Table of surface energy, mean nearest-neighbour distance and work function for films with (110) faces

The table lists the surface energy, mean nearest-neighbour distance and work function of 8 films with (110) faces, calculated with revPBE in SIESTA.

| crystal | crystal structure | film | surface energy (J/m²) | mean nearest-neighbour distance (Å) | work function (eV) |
|---|---|---|---|---|---|
| PdSn4(110) | Ccce | 8.6 Å | 0.5 | 2.78 | 3.9 |
| W(110) | bcc | 4.5 Å | 3.2 | 2.63 | 4.3 |
| LaMgAlAu(110) | F-43m | 10.2 Å | 0.8 | 2.98 | 3.0 |
| BP(110) | zinc blende | 4.8 Å | 1.9 | 1.95 | 5.8 |
| TiN(110) | rock salt | 8.9 Å | 2.6 | 2.06 | 2.6 |
| AlNi(110) | CsCl type | 16.4 Å | 1.7 | 2.49 | 4.5 |
| TiZn2Ni2Au(110) | P4mm | 6.3 Å | 1.6 | 2.53 | 3.9 |
| LiAg(110) | CsCl type | 9.0 Å | 0.6 | 2.76 | 3.2 |

Of the crystals listed, W(110) has the highest surface energy (3.2 J/m²) and PdSn4(110) the lowest (0.5 J/m²). The mean nearest-neighbour distance and the surface energy tend to run in opposite directions: a larger mean nearest-neighbour distance usually comes with a lower surface energy. W(110) does not follow this tendency: its mean nearest-neighbour distance is larger than that of BP(110) (2.63 Å compared with 1.95 Å), yet its surface energy is higher (3.2 J/m² compared with 1.9 J/m²).